Collected below are 7 crystals of the CsCl type that contain mercury and their Fermi velocity, density and mean nearest-neighbour distance, each value the result of an MS2 calculation in GPAW.

```
crystal  mean Fermi velocity (×10⁵ m/s)  density (g/cm³)  mean nearest-neighbour distance (Å)
BaHg                               6.54            7.850                               3.5941
SrHg                               6.53            7.660                               3.4364
LaHg                               3.26            9.728                               3.3513
CaHg                               8.46            7.531                               3.2543
AgHg                              14.32           13.657                               2.8989
MnHg                               7.27           11.927                               2.8483
LiHg                              12.08            9.892                               2.8284
```

Looking at mean nearest-neighbour distance alone, BaHg leads with 3.5941 Å, and LiHg trails with 2.8284 Å. By and large, the higher the Fermi velocity, the smaller the mean nearest-neighbour distance. The tendency has exceptions, among them BaHg and LaHg. Although the Fermi velocity of BaHg is higher, at 6.54 ×10⁵ m/s against 3.26 ×10⁵ m/s, its mean nearest-neighbour distance is larger: 3.5941 Å against 3.3513 Å. Consider CaHg 3.2543 Å, SrHg 3.4364 Å, BaHg 3.5941 Å. Each step replaces one element by the one below it in the periodic table, and each step raises the mean nearest-neighbour distance.